## Films with (101) faces compared by density of states near the Fermi level, work function and surface energy

For 15 films with (101) faces, the table gives density of states near the Fermi level, work function and surface energy as calculated with r2SCAN in VASP 6.6.1.

| crystal | crystal structure | film | DOS within 0.2 eV of the Fermi level (states/eV per atom) | work function (eV) | surface energy (J/m²) |
|---|---|---|---|---|---|
| Ti2N(101) | rutile | 10.2 Å | 0.9 | 3.042 | 2.73 |
| Th3Si2(101) | P4/mbm | 3.6 Å | 1.2 | 3.071 | 1.61 |
| Th2Ag(101) | I4/mcm | 9.1 Å | 1.2 | 3.290 | 1.26 |
| Ti4AlRu5(101) | P4/mmm | 6.0 Å | 0.4 | 3.557 | 3.06 |
| Nb8Au(101) | I4/mmm | 6.4 Å | 1.0 | 3.695 | 2.48 |
| V8Au(101) | I4/mmm | 11.6 Å | 1.2 | 3.736 | 2.67 |
| Ta3WMo2(101) | P4/mmm | 9.1 Å | 0.8 | 3.811 | 3.33 |
| Ti5AlSb2(101) | I4/mcm | 11.5 Å | 1.0 | 3.862 | 1.67 |
| Al3Ru2(101) | I4/mmm | 9.0 Å | 0.4 | 3.889 | 2.72 |
| Cd(101) | I4/mmm | 13.9 Å | 0.4 | 4.251 | 0.73 |
| W2B(101) | I4/mcm | 9.0 Å | 0.5 | 4.339 | 3.49 |
| VMo4Si2Ge(101) | I4/mcm | 10.8 Å | 0.7 | 4.347 | 2.22 |
| BaCu2As2(101) | I4/mmm | 7.9 Å | 0.5 | 4.388 | 0.62 |
| WGe2(101) | I4/mmm | 12.3 Å | 0.4 | 4.923 | 1.52 |
| VO2(101) | rutile | 4.8 Å | 0.2 | 5.368 | 1.04 |

With 5.368 eV, VO2(101) has the largest work function in the table, while Ti2N(101) has the smallest, 3.042 eV. A tendency is clear: where the work function is larger, the density of states near the Fermi level is mostly lower. Compare VMo4Si2Ge(101) with Ti4AlRu5(101): VMo4Si2Ge(101) has the larger work function, 4.347 eV against 3.557 eV, and still its density of states near the Fermi level (0.7 states/eV per atom) is higher than that of Ti4AlRu5(101) (0.4 states/eV per atom). V8Au(101) and Ti2N(101) also go against the tendency. The work function of V8Au(101) is larger, 3.736 eV compared with 3.042 eV, but the density of states near the Fermi level of V8Au(101) is higher, 1.2 states/eV per atom compared with 0.9 states/eV per atom.